Calculated net spin moments per atom for crystals that contain iron

We calculated the net spin moments per atom of 11 crystals that contain iron with LDA. The calculations were run in GPAW, and the results are collected in the table below. The mean atomic mass is not a result of the calculations. It follows directly from the chemical formula.

| crystal | net moment per atom (μB) | mean atomic mass (u) |
|---|---|---|
| MnFe3Ge8 (C222) | 0.325 | 67 |
| Fe3Pd (Cu3Au type) | 1.398 | 68 |
| CaFeH3 (cubic perovskite) | 0.177 | 20 |
| FeCoPb2O6 (Fm-3m) | 0.476 | 63 |
| FePt3 (P4/mmm) | 0.000 | 160 |
| FeO (rock salt) | 1.942 | 36 |
| AlFe (CsCl type) | 0.311 | 41 |
| FeNi (P4/mmm) | 1.450 | 57 |
| Cs2GaFeS4 (C2) | 0.000 | 65 |
| BaFe2Te3 (Cmcm) | 0.720 | 105 |
| MnFe3B2 (Fmm2) | 0.532 | 41 |

No clear connection between the net spin moment per atom and the mean atomic mass can be seen in these data.